Computed mean nearest-neighbour distance and density for a set of crystals of space group P-3m1 that contain carbon

The table lists the mean nearest-neighbour distance and density of 6 crystals of space group P-3m1 that contain carbon, calculated with r2SCAN+rVV10 in the unnamed code. The mean atomic mass was not calculated but followed directly from the formula of each crystal.

| crystal | mean atomic mass (u) | mean nearest-neighbour distance (Å) | density (g/cm³) |
|---|---|---|---|
| Sc2CCl2 | 35 | 2.43 | 3.183 |
| Ti2CCl2 | 36 | 2.29 | 3.851 |
| K2PtC2 | 59 | 2.09 | 4.254 |
| Ga2CCl2 | 44 | 2.30 | 4.663 |
| TiAlMoC | 46 | 2.27 | 5.661 |
| LiAuB2C2 | 42 | 1.88 | 6.660 |

Among these crystals, the density reached its maximum of 6.660 g/cm³ for LiAuB2C2 and its minimum of 3.183 g/cm³ for Sc2CCl2. Crystals with a higher density generally had a smaller mean nearest-neighbour distance, although the trend was not strict. The trend was broken by Ga2CCl2 and Ti2CCl2: although the density was higher for Ga2CCl2 (4.663 g/cm³) than for Ti2CCl2 (3.851 g/cm³), the mean nearest-neighbour distance of Ga2CCl2 was larger, at 2.30 Å against 2.29 Å.